We calculated the Poisson's ratio, mean nearest-neighbour distance and c-axis thermal expansion coefficient at 300 K of 6 crystals of space group P-4m2 with PBEsol in Quantum ESPRESSO 7.5. The table reports the results.

| crystal | Poisson's ratio | mean nearest-neighbour distance (Å) | c-axis thermal expansion coefficient at 300 K (×10⁻⁶/K) |
|---|---|---|---|
| GeSiC2 | 0.178 | 1.914 | 3 |
| B2AsN | 0.166 | 1.771 | 2 |
| Si3Ge | 0.222 | 2.366 | 3 |
| GaBP2 | 0.212 | 2.102 | 5 |
| GaBAs2 | 0.218 | 2.207 | 6 |
| AlBP2 | 0.234 | 2.110 | 3 |

- At 0.234, the Poisson's ratio of AlBP2 is the highest in the table. At the other end stands B2AsN, with 0.166.
- Crystals with a larger mean nearest-neighbour distance tend to have a higher Poisson's ratio as well.
- Si3Ge and AlBP2 form an exception. The mean nearest-neighbour distance of Si3Ge (2.366 Å) is larger than that of AlBP2 (2.110 Å). Even so, the Poisson's ratio of Si3Ge (0.222) is lower than that of AlBP2 (0.234).